For 19 crystals that contain phosphorus, the formation energy, density and volume per atom were computed at the PET-OMat-S level with UPET. The results are collected in the table.

| crystal | structure | formation energy (eV/atom) | density (g/cm³) | volume per atom (Å³) |
|---|---|---|---|---|
| Mn4P | Pm-3m | 0.356 | 4.899 | 16.996 |
| GaFe3P | Pm-3m | 0.199 | 6.161 | 14.460 |
| K2PbP3 | R-3m | 0.026 | 4.277 | 24.479 |
| CuSnP2 | I-42d | -0.027 | 4.691 | 21.612 |
| VAgP2 | R-3m | -0.168 | 5.929 | 15.456 |
| Pd8PI | P-4 | -0.181 | 10.130 | 16.544 |
| Ga2In2SbAs2P | Pmm2 | -0.213 | 5.098 | 27.347 |
| Ta4PC3 | Pm-3m | -0.303 | 13.067 | 12.562 |
| AlGa3SbAsP2 | Amm2 | -0.339 | 4.352 | 23.601 |
| Al6Sb2As3P | C2 | -0.359 | 3.639 | 25.142 |
| Al3SbAsP | P3m1 | -0.360 | 3.462 | 24.672 |
| Al3GaAs3P | Pm | -0.474 | 3.688 | 22.876 |
| NaMnP | P4/nmm | -0.478 | 3.604 | 16.724 |
| FeP2 | Pnnm | -0.570 | 5.142 | 12.681 |
| Nb2PC | P6_3/mmc | -0.763 | 6.865 | 13.836 |
| LiNd2AgP4 | P-4m2 | -0.885 | 5.649 | 19.371 |
| BaCaMg4P4 | P2/m | -0.937 | 2.788 | 23.734 |
| Hf3P2Se2S | Amm2 | -0.965 | 7.972 | 20.501 |
| LaIrP | I4_1md | -1.192 | 9.583 | 20.914 |

Of all entries, the density is highest for Ta4PC3 (13.067 g/cm³) and lowest for BaCaMg4P4 (2.788 g/cm³). Where the density is higher, the volume per atom is, as a rule, smaller.

An exception is formed by Ga2In2SbAs2P and NaMnP: the density of Ga2In2SbAs2P (5.098 g/cm³) is higher than that of NaMnP (3.604 g/cm³), yet its volume per atom (27.347 Å³) is larger than that of NaMnP (16.724 Å³). Ga2In2SbAs2P is the denser of the two, although its volume per atom is larger. This is explained by its heavier atoms: the mean atomic mass is 84 u for Ga2In2SbAs2P against 36 u for NaMnP. Since density is the mean atomic mass divided by the volume per atom, the heavier atoms outweigh the larger volume. Such calculations give no indication of whether every one of these crystals can be made, and some of them exist only on paper.